This entry lists 20 crystals of three elements together with their mean nearest-neighbour distance and longitudinal speed of sound, which I obtained from GFN1-xTB calculations in tblite 0.8.0. The mean atomic mass is determined by the formula and is not a computed result.

```
crystal    structure  mean nearest-neighbour distance (Å)  mean atomic mass (u)  longitudinal speed of sound (km/s)
CuAg3Br4       Pm-3m                                2.882                 88.35                               3.462
Si2Ge3Sn3       P3m1                                2.544                 78.77                               3.717
Ga4SbAs3        Amm2                                2.516                 78.18                               4.213
In3AsP2         Pmm2                                2.588                 80.22                               4.239
Ga4SbAs3      P6_3mc                                2.521                 78.18                               4.253
In3AsP2         Imm2                                2.588                 80.22                               4.287
In3AsP2           Cm                                2.587                 80.22                               4.311
In4AsP3         Amm2                                2.587                 78.39                               4.388
TaSi3Ge4       P-43m                                2.447                 69.47                               4.525
Si5Ge4Sn3       P31m                                2.480                 65.59                               4.869
Ga3InO6           R3                                1.925                 42.00                               4.894
Si6GeSn5          Cm                                2.461                 69.56                               4.897
Si3Ge5Sn2      I-4m2                                2.488                 68.48                               4.939
Al2AsP         P-3m1                                2.545                 39.96                               5.501
TiGa3N4        Pm-3m                                2.151                 39.13                               5.798
Al4AsP3         Amm2                                2.392                 34.47                               6.631
Al7AsP6           Cm                                2.395                 32.12                               6.903
B4As3P         P-43m                                2.016                 37.37                               8.246
AlB3P4         P-43m                                2.086                 22.91                               9.226
TiSi5N8        F-43m                                1.864                 21.45                              10.048
```

In this set the longitudinal speed of sound is lowest for CuAg3Br4 (3.462 km/s) and highest for TiSi5N8 (10.048 km/s). There is a tendency for the mean atomic mass to be lower in crystals whose longitudinal speed of sound is higher, but it does not hold for every pair. An exception I find is In3AsP2 (Cm), whose longitudinal speed of sound (4.311 km/s) is higher than that of Ga4SbAs3 (Amm2) (4.213 km/s) while its mean atomic mass (80.22 u) is higher than that of Ga4SbAs3 (Amm2) (78.18 u).